The table below listed the maximum atomic spin moment and maximum gap near the Fermi level of 13 point defects in crystals that contain titanium, all calculated with PBE+U in SIESTA. The calculations started from structures that had been relaxed with PBEsol.

```
crystal,crystal structure,defect,max. spin moment of an atom (μB),max. gap near the Fermi level (eV)
HfTiO4,I-4m2,"Ga-doped, −1.6% biaxial strain in the (001) plane, cell of 30 atoms",0.1,3.1
BaTiO3,P4mm,"H interstitial, cell of 41 atoms",0.4,1.4
Ba2SrTi3O9,Amm2,"Ti vacancy (site 1 of 3), cell of 29 atoms",0.4,2.9
MgTi2P2O10,P2_1/c,"P vacancy, cell of 29 atoms",0.5,1.8
ZrHf2TiO8,P-42m,"Ta-doped, cell of 48 atoms",0.5,3.4
BaSrTi2O6,P4mm,"Ti vacancy (site 1 of 2), cell of 29 atoms",0.6,2.2
ZrTiO4,C2/m,"N-doped, cell of 36 atoms",0.6,1.8
HfTi3O8,C222,"N-doped, cell of 36 atoms",0.7,1.4
SrTiO3,P4/mmm,"N-doped, +1.5% biaxial strain in the (001) plane, cell of 30 atoms",0.7,1.5
TiSi2O6,C222,4.17% N,0.8,2.8
TiO2,Fd-3m,"N-doped, cell of 24 atoms",0.8,2.6
LuScTi2O7,C2,16.7% V,0.9,1.7
ZrHfTi2O8,Pm,"Ti vacancy (site 1 of 2), cell of 23 atoms",1.0,2.4
```

In this table, the maximum atomic spin moment and the maximum gap near the Fermi level showed no clear relation to each other.